## Values of density and volume per atom for crystals of two elements

This table contains calculated density and volume per atom for 17 crystals of two elements. Method: PBE. Code: VASP. The mean atomic mass is fixed by the formula and does not depend on the calculations.

```
crystal,structure,density (g/cm³),volume per atom (Å³),mean atomic mass (u)
CoC,P4/mmm,7.67,7.7,35.5
IrO,CsCl type,15.57,11.1,104.1
BeH2,Pmma,0.55,11.1,3.7
SiO,Pnma,3.07,11.9,22.0
BeS,Pbam,2.31,14.8,20.5
Al2Cu,P-6m2,4.39,14.8,39.2
Zn4C,P-43m,6.08,14.9,54.7
CdO2,P6_3/mmc,5.23,15.3,48.1
InRh,CsCl type,10.65,17.0,108.9
CuP,zinc blende,4.45,17.6,47.3
Nb3Pb,Cu3Au type,10.40,19.4,121.5
HfTa,Cmcm,14.24,20.9,179.7
CsNb2,fluorite,7.50,23.5,106.2
Mg2Si3,R-3c,1.86,23.7,26.6
NaAl,Pmmn,1.65,25.1,25.0
Rb2Re,P6/mmm,6.35,31.1,119.0
Y4I,I4/mmm,4.72,33.9,96.5
```

A higher mean atomic mass mostly goes with a higher density in these crystals. The trend does not hold for Y4I relative to CoC: mean atomic mass 96.5 u against 35.5 u, density 4.72 g/cm³ against 7.67 g/cm³. The crystal with the higher mean atomic mass thus has the lower density. Although its atoms are heavier, Y4I is less dense than CoC. The reason is the volume per atom, which is 33.9 Å³ for Y4I and 7.7 Å³ for CoC. Another exception concerns Nb3Pb and IrO. Although Nb3Pb has a higher mean atomic mass than IrO (121.5 u against 104.1 u), its density is lower: 10.40 g/cm³ against 15.57 g/cm³. The lower density of Nb3Pb compared with IrO, in spite of heavier atoms, is due to the room the atoms take up. The volume per atom is 19.4 Å³ in Nb3Pb and 11.1 Å³ in IrO.